**Films that contain iron: mean nearest-neighbour distance and surface energy**

Below are 9 films that contain iron. For each, the table gives mean nearest-neighbour distance and surface energy, calculated with CHGNet 0.3.0 in the chgnet package.

| crystal | crystal structure | film | mean nearest-neighbour distance (Å) | surface energy (J/m²) |
|---|---|---|---|---|
| FeTe(10-10) | NiAs type | 7.1 Å | 2.56 | 0.34 |
| Fe2Si(10-10) | P-3m1 | 10.2 Å | 2.33 | 1.30 |
| FeNi(001) | P2/m | 14.4 Å | 2.49 | 1.09 |
| FeCoPt(11-20) | P3m1 | 4.0 Å | 2.44 | 1.42 |
| Al2Fe3Si3(100) | P-1 | 8.4 Å | 2.29 | 1.39 |
| Fe3Mo(0001) | P6_3/mmc | 4.0 Å | 2.52 | 1.52 |
| FeRu(110) | CsCl type | 4.2 Å | 2.45 | 1.26 |
| FeB(010) | Pnma | 8.8 Å | 1.92 | 1.66 |
| KFe2As2(101) | I4/mmm | 3.6 Å | 2.62 | 0.66 |

Compare the two ends. FeB(010) shows the highest surface energy, 1.66 J/m². FeTe(10-10) shows the lowest surface energy, 0.34 J/m². Surface energy and mean nearest-neighbour distance tend to move in opposite directions. Where the surface energy is higher, the mean nearest-neighbour distance is mostly smaller. Take Fe3Mo(0001) and Fe2Si(10-10). Fe3Mo(0001) has the higher surface energy, 1.52 J/m² against 1.30 J/m². But its mean nearest-neighbour distance is larger, 2.52 Å against 2.33 Å.